Table of calculated work function and density of states near the Fermi level: films with (100) faces

Calculations with PBEsol in GPAW were carried out for 9 films with (100) faces. The resulting work function and density of states near the Fermi level are summarized in the table.

```
crystal          crystal structure                     film  work function (eV)  DOS within 0.2 eV of the Fermi level (states/eV per atom)
NiCuAgSn(100)               Pmn2_1                    8.7 Å               4.638                                                      0.473
ZnAl4Ni(100)                  I422                    9.1 Å               4.201                                                      0.420
IrO2(100)                        –   11 Å, O at the surface               6.104                                                      0.785
NbVS4(100)                    Cmmm                   12.3 Å               5.098                                                      0.702
CoPdGe2(100)                  P2_1                    9.5 Å               4.711                                                      0.720
Zn2Al16In3(100)                  –  14 Å, Zn at the surface               4.198                                                      0.402
LaCu2Ge2(100)               I4/mmm                    6.3 Å               3.997                                                      0.557
Ti4CuSi3(100)                    –  13 Å, Cu at the surface               3.115                                                      0.688
BaPb(100)                     Cmcm                    7.9 Å               3.119                                                      0.935
```

The work function is largest for IrO2(100) (6.104 eV) and smallest for Ti4CuSi3(100) (3.115 eV). When the crystals are compared by work function, no consistent pattern in the density of states near the Fermi level emerges.